# Elastic constant C44 and volume per atom across crystals of space group R3m that contain nitrogen

The table below lists elastic constant C44 and volume per atom for 14 crystals of space group R3m that contain nitrogen. These are calculated values, obtained with MACE-MPA-0 using MACE 0.3.16.

| crystal | C44 (GPa) | volume per atom (Å³) |
|---|---|---|
| Ga2In2Sb3N | 15 | 27.660 |
| AlInSbN | 28 | 22.025 |
| Al4As2PN | 31 | 19.293 |
| Al5AsP3N | 36 | 19.071 |
| Al5P3N2 | 38 | 16.428 |
| Ga2In5N7 | 45 | 14.891 |
| Al2Ga2AsN3 | 45 | 13.417 |
| Y2ScGaN4 | 81 | 12.637 |
| Y2Sc2GaN5 | 91 | 12.405 |
| Al3GaInN5 | 75 | 11.802 |
| Sc2GaIn2N5 | 84 | 11.757 |
| ZrAlCN | 8 | 11.122 |
| Ti3NbCN3 | 191 | 10.005 |
| B2PN | 126 | 8.990 |

Looking at the elastic constant C44, the range runs from 8 GPa for ZrAlCN up to 191 GPa for Ti3NbCN3. If you compare elastic constants C44 and volumes per atom, the crystals with the higher elastic constants C44 mostly have the smaller volumes per atom. Ga2In5N7 and ZrAlCN are a case where the trend breaks. Although Ga2In5N7 has the higher elastic constant C44, at 45 GPa versus 8 GPa, its volume per atom is larger, at 14.891 Å³ versus 11.122 Å³.